### Crystals that contain tellurium: calculated net spin moments per atom

For 11 crystals that contain tellurium, the net spin moments per atom given below were obtained from PBEsol calculations performed in GPAW 26.7.0. Before these calculations, all structures were relaxed with PBE. The column for mean atomic mass is derived from the formula and does not depend on the calculations.

\begin{tabular}{lrr}
\hline
crystal & net moment per atom (μB) & mean atomic mass (u) \\
\hline
MnAl2Te4 (I-42m) & 0.0 & 88 \\
Zr2InMo2Te8 (Imm2) & 0.0 & 116 \\
KFeTe2 (C2/c) & 0.0 & 88 \\
Mn2ZnTe3 (P-3m1) & 0.0 & 93 \\
Co3Te4 (Fd-3m) & 0.0 & 98 \\
Sr2NiTeO6 (I4/m) & 0.2 & 46 \\
Cd2CoTeO6 (Fm-3m) & 0.3 & 51 \\
NaCrTeS4 (P2/m) & 0.4 & 47 \\
Rb2MnTe2 (Ibam) & 1.0 & 96 \\
Mn2ZnCdTe4 (Pm) & 1.2 & 100 \\
Mn2TeSe (P4/mmm) & 2.3 & 79 \\
\hline
\end{tabular}

The 5 crystals that contain manganese have a mean net spin moment per atom of 0.9 μB, the others one of 0.1 μB. No clear relation between mean atomic mass and net spin moment per atom is apparent in this table.

The calculations say nothing about whether all of these crystals can be made, and some of them exist only on paper.